Calculations with Quantum ESPRESSO at the PBE level supply the minimum direct gap and electron affinity of the 12 films that contain gold assembled in the table.

| crystal | crystal structure | film | minimum direct gap (eV) | electron affinity (eV) |
|---|---|---|---|---|
| Au2S3(010) | Fdd2 | 10.8 Å | 0.33 | 4.892 |
| InAuTe2(11-20) | R3m | 9.3 Å | 0.79 | 4.245 |
| Cu3AuSO(11-20) | R3m | 13.1 Å | 0.97 | 4.190 |
| InAuSb2(11-20) | R3m | 6.8 Å | 0.41 | 4.026 |
| ScAuSn(110) | half-Heusler | 4.6 Å | 0.43 | 3.748 |
| Cd2AgAuSb2(11-20) | R3m | 4.7 Å | 1.24 | 3.596 |
| K6Au6Ge3Se8S4(010) | – | 10 Å, S at the surface | 1.56 | 3.593 |
| SrAuBi(11-20) | P6_3/mmc | 4.9 Å | 0.79 | 3.135 |
| RbAu(110) | CsCl type | 14.8 Å | 0.82 | 2.841 |
| CsAu(110) | CsCl type | 9.3 Å | 1.66 | 2.441 |
| LaAuO2(11-20) | R-3m | 7.8 Å | 2.50 | 1.878 |
| KNa2AuO2(001) | Pnnm | 7.9 Å | 1.16 | 1.838 |

In most of these crystals a larger minimum direct gap is matched by a smaller electron affinity, although this holds as a tendency rather than a rule. A counterexample is provided by Cd2AgAuSb2(11-20), whose minimum direct gap is larger than that of RbAu(110) (1.24 eV against 0.82 eV) while its electron affinity is larger (3.596 eV against 2.841 eV). Those 3 crystals in the table that contain oxygen show a mean minimum direct gap of 1.54 eV, the rest one of 0.89 eV. The largest minimum direct gap in the set belongs to LaAuO2(11-20) (2.50 eV), and the smallest to Au2S3(010) (0.33 eV).